The following table gives calculated minimum direct gap and effective electron mass for 9 crystals that contain aluminium. The calculations used PBE as implemented in CP2K.

<table>
<tr><th>crystal</th><th>structure</th><th>minimum direct gap (eV)</th><th>electron mass (mₑ)</th></tr>
<tr><td>Al2In3As4P</td><td>Cm</td><td>0.46</td><td>0.040</td></tr>
<tr><td>AlInP2</td><td>P-4m2</td><td>1.55</td><td>0.148</td></tr>
<tr><td>AlGaS3</td><td>R3c</td><td>1.47</td><td>0.149</td></tr>
<tr><td>AlGa2InP4</td><td>Pm</td><td>1.23</td><td>0.168</td></tr>
<tr><td>GaAlN2</td><td>P-6m2</td><td>1.62</td><td>0.198</td></tr>
<tr><td>AlGa2N3</td><td>Cm</td><td>2.31</td><td>0.204</td></tr>
<tr><td>AlInSiGeO7</td><td>P1</td><td>2.84</td><td>0.348</td></tr>
<tr><td>Sc3AlN4</td><td>Pm</td><td>1.69</td><td>0.606</td></tr>
<tr><td>LaScAl2O6</td><td>P2_1/c</td><td>3.65</td><td>1.086</td></tr>
</table>

Among the crystals listed, LaScAl2O6 has the largest minimum direct gap, at 3.65 eV, and Al2In3As4P the smallest minimum direct gap, at 0.46 eV. A larger minimum direct gap tends to go with a larger effective electron mass, although not in every case.

AlInP2 has a larger minimum direct gap than AlGa2InP4 (1.55 eV against 1.23 eV), yet its effective electron mass is smaller, at 0.148 mₑ against 0.168 mₑ. A mean minimum direct gap of 1.08 eV applies to the 3 crystals that contain phosphorus, while the rest average 2.26 eV.